# Table of distance to the site's neighbours and maximum atomic spin moment for point defects in crystals that contain magnesium

The table below gives the distance to the site's neighbours and maximum atomic spin moment of 15 point defects in crystals that contain magnesium. I calculated all values with PBEsol in VASP.

<table>
<tr><th>crystal</th><th>crystal structure</th><th>defect</th><th>mean distance to neighbours (Å)</th><th>max. spin moment of an atom (μB)</th></tr>
<tr><td>Mg3ZnSn2O8</td><td>R-3m</td><td>Al-doped, cell of 28 atoms</td><td>1.8269</td><td>0.111</td></tr>
<tr><td>Mg2SiO4</td><td>spinel</td><td>Ga-doped, cell of 28 atoms</td><td>1.8560</td><td>0.130</td></tr>
<tr><td>MgZn3O4</td><td>Pmc2_1</td><td>6.25% N</td><td>1.9762</td><td>0.406</td></tr>
<tr><td>Mg3Zn5O8</td><td>Pm</td><td>Cu-doped, cell of 32 atoms</td><td>1.9862</td><td>0.574</td></tr>
<tr><td>Mg3NiF8</td><td>P2/m</td><td>6.25% O</td><td>1.9923</td><td>1.747</td></tr>
<tr><td>MgZn2CdO4</td><td>P3m1</td><td>Cu-doped, cell of 32 atoms</td><td>1.9923</td><td>0.554</td></tr>
<tr><td>MgZnO2</td><td>Pmn2_1</td><td>Mn-doped, cell of 32 atoms</td><td>2.0258</td><td>4.304</td></tr>
<tr><td>Mg2ZnO3</td><td>P-6m2</td><td>Cu-doped, cell of 48 atoms</td><td>2.0565</td><td>0.598</td></tr>
<tr><td>Mg3BN3</td><td>P6_3/mmc</td><td>Fe-doped, cell of 42 atoms</td><td>2.0596</td><td>3.256</td></tr>
<tr><td>MgZrTiO5</td><td>Amm2</td><td>5% N</td><td>2.1065</td><td>0.468</td></tr>
<tr><td>MgSnN2</td><td>R3m</td><td>C-doped, cell of 28 atoms</td><td>2.1412</td><td>0.355</td></tr>
<tr><td>LiMgVO4</td><td>Cmcm</td><td>Cd-doped, cell of 28 atoms</td><td>2.1974</td><td>0.518</td></tr>
<tr><td>Mg6ZnO7</td><td>C2/m</td><td>Sb-doped, cell of 42 atoms</td><td>2.3251</td><td>0.157</td></tr>
<tr><td>Mg2OsH6</td><td>Fm-3m</td><td>Na-doped, cell of 36 atoms</td><td>2.3805</td><td>0.228</td></tr>
<tr><td>CaMgSi2O6</td><td>C2/c</td><td>Bi-doped, cell of 40 atoms</td><td>2.4011</td><td>0.302</td></tr>
</table>

Among these crystals, the distance to the site's neighbours reaches its maximum of 2.4011 Å for Bi-doped CaMgSi2O6 and its minimum of 1.8269 Å for Al-doped Mg3ZnSn2O8. I find no clear connection between the distance to the site's neighbours and the maximum atomic spin moment of these crystals. Although the distance to the site's neighbours is almost equal for Cu-doped Mg2ZnO3 (2.0565 Å) and Fe-doped Mg3BN3 (2.0596 Å), the maximum atomic spin moment is 0.598 μB for Cu-doped Mg2ZnO3 and 3.256 μB for Fe-doped Mg3BN3.